## Results for crystals of space group Pbca: band gap and density

We start with 6 crystals of space group Pbca. Their band gap and density were calculated with r2SCAN in the unnamed plane-wave code, and the table shows the results.

| crystal | band gap (eV) | density (g/cm³) |
|---|---|---|
| ZrO2 | 4.4 | 5.1 |
| ZnAs | 0.6 | 6.0 |
| NbO2 | 0.0 | 6.4 |
| SnO2 | 2.0 | 6.6 |
| NbBi2O6 | 0.0 | 8.2 |
| AuSn2 | 0.0 | 9.8 |

If you sort the table by band gap, you will find that a larger band gap generally means a lower density. Look at SnO2 and ZnAs to see that the rule is not strict: SnO2 has a larger band gap (2.0 eV against 0.6 eV), but a higher density (6.6 g/cm³ against 6.0 g/cm³).